### Band gap, surface energy and work function in films with (11-20) faces, computed values

Below are 13 films with (11-20) faces. We calculated their band gap, surface energy and work function with PBE, using Quantum ESPRESSO 7.5.

| crystal | crystal structure | film | band gap (eV) | surface energy (J/m²) | work function (eV) |
|---|---|---|---|---|---|
| PdRuSi4(11-20) | R-3m | 8.1 Å | 0.0 | 1.131 | 4.62 |
| TaS(11-20) | WC type | 9.8 Å | 0.0 | 1.091 | 4.00 |
| Al4P2S3(11-20) | P-6m2 | 15.1 Å | 0.0 | 0.366 | 4.93 |
| PtTeSe(11-20) | P3m1 | 9.8 Å | 0.0 | 0.748 | 4.96 |
| WN(11-20) | WC type | 7.2 Å | 0.0 | 1.769 | 4.53 |
| FeNi(11-20) | WC type | 7.6 Å | 0.0 | 2.221 | 4.20 |
| B4AsPN2(11-20) | P3m1 | 4.4 Å | 0.0 | -0.033 | 5.16 |
| IrRu(11-20) | R-3m | 5.4 Å | 0.0 | 2.921 | 4.82 |
| LaCuAg(11-20) | P-6m2 | 6.9 Å | 0.0 | 0.994 | 3.44 |
| CoRh(11-20) | WC type | 8.0 Å | 0.0 | 2.330 | 4.42 |
| MnCuSe2(11-20) | R-3m | 5.6 Å | 0.0 | 0.611 | 4.43 |
| Ca2P(11-20) | R-3m | 10.4 Å | 0.0 | 0.635 | 2.95 |
| SrGe2(11-20) | CdI2 type | 12.5 Å | 0.0 | 0.580 | 3.53 |

Work function and surface energy seem unrelated in this set of crystals. Neither follows the other in a clear way.